# Data for crystals that contain zinc: calculated band gaps

This table collects calculated band gaps for 10 crystals that contain zinc. The method throughout is HSE06+D3(BJ), and the program is VASP. Before these calculations, the structures had been relaxed with another method, PBE. The mean atomic mass is not a result of the calculations. It follows directly from the chemical formula.

| crystal | structure | band gap (eV) | mean atomic mass (u) |
|---|---|---|---|
| ZnSiN2 | Pna2_1 | 4.669 | 30.4 |
| ZnCdSi2O6 | R3 | 4.522 | 33.0 |
| Mg3Zn3P4 | P-43m | 1.491 | 39.3 |
| Mg3ZnSe4 | P-43m | 3.117 | 56.8 |
| Zn4Cd4TeSe3S4 | Pm | 1.370 | 75.2 |
| Zn8Te5Se2S | Pm | 1.517 | 84.4 |
| ZnGa2Te4 | Ama2 | 0.922 | 102.2 |
| ZnCdTe2 | R3m | 1.454 | 108.2 |
| ZnHg3Se4 | P-43m | 0.335 | 122.9 |
| Ba2ZnBi2 | Ibam | 0.511 | 151.6 |

Of the crystals listed, ZnSiN2 has the largest band gap, at 4.669 eV, and ZnHg3Se4 has the smallest band gap, at 0.335 eV. As a rule, crystals with a larger band gap have a lower mean atomic mass, though the tendency is not strict. Mg3ZnSe4 and Mg3Zn3P4 show an exception. The band gap is larger for Mg3ZnSe4 (3.117 eV, against 1.491 eV for Mg3Zn3P4), yet the mean atomic mass of Mg3ZnSe4 is higher: 56.8 u against 39.3 u.